Calculated maximum zone-centre phonon frequency without LO shift and Debye temperature of crystals of three elements

In this example we computed the maximum zone-centre phonon frequency without LO shift and Debye temperature of 10 crystals of three elements. Every calculation used PET-OMAD-S and was run in UPET.

```
crystal           max. phonon at Γ, no LO shift (cm⁻¹)  elastic Debye temperature (K)
Al2GaN3 (I-4m2)                                    759                         758.63
ZrHfN2 (P-6m2)                                     636                         545.27
ZrNiSi (Pnma)                                      401                         506.64
W2MoS9 (Cmmm)                                      454                         334.20
MgSiSe3 (R-3)                                      396                         315.34
CdSiAs2 (Aem2)                                     395                         269.70
Mo6SbSe8 (R-3)                                     304                         265.00
AlCu2Ag (R3m)                                      274                         251.67
SrOs4Sb12 (Im-3)                                   195                         245.97
LiSnSb (Cmc2_1)                                    244                         184.35
```

The highest maximum zone-centre phonon frequency without LO shift in the table belonged to Al2GaN3, with 759 cm⁻¹, and the lowest to SrOs4Sb12, with 195 cm⁻¹. As a rule, a higher maximum zone-centre phonon frequency without LO shift went along with a higher Debye temperature in this table. The rule was a tendency, and it had exceptions. The trend did not hold for every pair. W2MoS9 had the higher maximum zone-centre phonon frequency without LO shift (454 cm⁻¹ against 401 cm⁻¹), yet its Debye temperature (334.20 K) was lower than that of ZrNiSi (506.64 K).